## On the change in volume per atom and substitution energy of point defects in crystals that contain cadmium

Set out below are the change in volume per atom and substitution energy of 14 point defects in crystals that contain cadmium. Every value was calculated with UPET, using PET-OMAD-S.

```
crystal     crystal structure                                                              defect  change in volume (%)  substitution energy (eV)
CdTe                   P3_121                                          Bi-doped, cell of 24 atoms                 0.418                      1.37
Sc6InCd                 P-6m2                                           W-doped, cell of 24 atoms                -2.169                      1.19
Mg5CdTe6                   C2                                          Al-doped, cell of 36 atoms                -0.453                      1.11
CdCu2GeTe4              I-42m                                          Bi-doped, cell of 32 atoms                 0.336                      1.03
CdP2                   Pna2_1                                          Tl-doped, cell of 24 atoms                 1.120                      0.95
Zn5CdS6                  P3m1                                          Br-doped, cell of 36 atoms                 2.145                      0.93
Ca2AlCd2As                P-6                                          Pb-doped, cell of 36 atoms                 1.487                      0.71
Li2ZnCdP2                 R3m  Pd-doped, +2% biaxial strain in the (0001) plane, cell of 24 atoms                -0.627                      0.57
CdSiTeC                  P3m1                                           B-doped, cell of 36 atoms                -1.315                      0.41
Cd8Au5                  I-43m                                          Zn-doped, cell of 26 atoms                -0.188                      0.32
Cd4Te3Se                   Pm                                          Al-doped, cell of 32 atoms                -0.671                      0.14
SrGa2CdPd                Cmme                                          Mg-doped, cell of 30 atoms                 0.166                      0.01
Li6Tl5Cd                 P3m1                                          Sn-doped, cell of 36 atoms                -0.030                     -0.34
CdSbS2Br                 C2/m                                          Na-doped, cell of 30 atoms                -0.012                     -0.58
```

As far as these crystals are concerned, the change in volume per atom and the substitution energy seem to vary independently. No crystal in the table exceeds Bi-doped CdTe in substitution energy (1.37 eV), and none falls below Na-doped CdSbS2Br (-0.58 eV). The defects are neutral, and their energies refer to atoms exchanged with the pure elements.